## Minimum direct gap, density and mean nearest-neighbour distance of crystals of three elements

With HISS in the unnamed plane-wave code, the minimum direct gap, density and mean nearest-neighbour distance were calculated for 8 crystals of three elements. The table collects the results. The mean atomic mass is not a result of the calculations. It follows directly from the chemical formula.

```
crystal      structure  minimum direct gap (eV)  density (g/cm³)  mean atomic mass (u)  mean nearest-neighbour distance (Å)
ScIn3C3       P6_3/mmc                     1.64             6.70                    61                                2.255
GaIn6P7             R3                     2.05             4.75                    70                                2.473
MgCdGe    half-Heusler                     0.76             5.31                    70                                2.771
LuIn3C3       P6_3/mmc                     1.52             8.44                    79                                2.281
GaIn6As7            R3                     0.92             5.63                    92                                2.561
In6BSb7             R3                     0.91             5.89                   111                                2.616
AlIn6Sb7            R3                     1.00             5.55                   112                                2.760
GaIn6Sb7            R3                     0.76             5.72                   115                                2.754
```

As a tendency, mean nearest-neighbour distance drops as minimum direct gap grows. Entries with a larger minimum direct gap generally show a smaller mean nearest-neighbour distance. One exception is AlIn6Sb7: its minimum direct gap is larger than that of In6BSb7 (1.00 eV against 0.91 eV), yet its mean nearest-neighbour distance is larger, at 2.760 Å against 2.616 Å. The largest mean nearest-neighbour distance in the table belongs to MgCdGe, at 2.771 Å, and the smallest to ScIn3C3, at 2.255 Å. In the series GaIn6P7 2.473 Å, GaIn6As7 2.561 Å, GaIn6Sb7 2.754 Å, only one element changes, moving down its group, and the mean nearest-neighbour distance rises step by step.